**Calculated outward shift of the neighbours and density of states near the Fermi level of point defects in crystals that contain niobium**

We have now completed PBEsol calculations in the unnamed code for 14 point defects in crystals that contain niobium, and the table below gives the resulting outward shift of the neighbours and density of states near the Fermi level for each of them.

| crystal | crystal structure | defect | mean outward shift of neighbours (Å) | DOS within 0.4 eV of the Fermi level (states/eV per atom) |
|---|---|---|---|---|
| Nb3CrS6 | P6_322 | S vacancy, cell of 39 atoms | 0.022 | 0.29 |
| Hf2Ti2NbN5 | Imm2 | Hf vacancy (site 1 of 2), cell of 49 atoms | 0.021 | 0.38 |
| TaNbW2 | P2/m | Nb-on-W antisite, cell of 32 atoms | 0.021 | 0.69 |
| Ta4Nb4CN3 | P3m1 | N vacancy (site 2 of 3), cell of 47 atoms | 0.012 | 0.48 |
| Hf3Nb5N8 | Pmm2 | N vacancy (site 1 of 4), cell of 31 atoms | 0.010 | 0.34 |
| TaNbVC3 | C2/m | Nb-on-Ta antisite, cell of 24 atoms | 0.009 | 0.40 |
| HfTaNb4N6 | Amm2 | N vacancy (next to 1 Hf, 3 Nb and 2 Ta), cell of 23 atoms | 0.008 | 0.32 |
| Ta2NbN3 | P-62c | Ta-on-Nb antisite, cell of 36 atoms | -0.010 | 0.11 |
| Hf2Ta3NbN6 | P-6m2 | Nb-on-Hf antisite, cell of 48 atoms | -0.013 | 0.27 |
| TaNbAl6 | Cmmm | Al vacancy (site 1 of 3), cell of 31 atoms | -0.028 | 0.30 |
| NbVO4 | I4_1md | V-on-Nb antisite, cell of 36 atoms | -0.031 | 0.42 |
| Ti2NbAl9 | C2/m | Al vacancy (site 5 of 5), cell of 35 atoms | -0.034 | 0.46 |
| Nb7Ru | I4/mmm | Nb vacancy (site 1 of 3), cell of 31 atoms | -0.050 | 0.91 |
| NbPt2Si3 | Pmc2_1 | Pt vacancy (10-fold site), cell of 23 atoms | -0.052 | 0.36 |

No consistent trend links the outward shift of the neighbours to the density of states near the Fermi level across these crystals. Of all the entries, the Nb vacancy in Nb7Ru shows the highest density of states near the Fermi level, namely 0.91 states/eV per atom, and the Ta-on-Nb antisite in Ta2NbN3 the lowest, namely 0.11 states/eV per atom.